Crystals of space group P-62m that contain silicon and their density of states near the Fermi level and lattice parameter a

The table lists the density of states near the Fermi level and lattice parameter a of 10 crystals of space group P-62m that contain silicon. All values were calculated with PBEsol in SIESTA 5.4.2.

| crystal | DOS within 0.2 eV of the Fermi level (states/eV per atom) | a (Å) |
|---|---|---|
| HfMoSi | 1.02 | 7.007 |
| GaNi6Si2 | 0.58 | 6.557 |
| Ti3Pd3Si2Ge | 0.52 | 6.432 |
| CaCuSi | 0.48 | 6.578 |
| Ni6Si2B | 0.45 | 6.114 |
| ZnCuSi | 0.35 | 6.117 |
| TaMoSi | 0.35 | 6.900 |
| LiCuSi | 0.31 | 6.016 |
| Ni6Si2C | 0.31 | 6.113 |
| ScCuSi | 0.20 | 6.333 |

In this table, the density of states near the Fermi level of HfMoSi is the highest, at 1.02 states/eV per atom. That of ScCuSi is the lowest, at 0.20 states/eV per atom. In most cases, a larger lattice parameter a comes with a higher density of states near the Fermi level. An exception is TaMoSi. Its lattice parameter a of 6.900 Å is larger than the 6.432 Å of Ti3Pd3Si2Ge. Its density of states near the Fermi level of 0.35 states/eV per atom is lower than the 0.52 states/eV per atom of Ti3Pd3Si2Ge. This is not the only exception. For ScCuSi and Ni6Si2B, the lattice parameter a is 6.333 Å and 6.114 Å, so ScCuSi has the larger lattice parameter a. The density of states near the Fermi level is 0.20 states/eV per atom for ScCuSi and 0.45 states/eV per atom for Ni6Si2B, so the density of states near the Fermi level of ScCuSi is lower. The 4 crystals that contain copper have a mean density of states near the Fermi level of 0.33 states/eV per atom. The others have a mean of 0.54 states/eV per atom.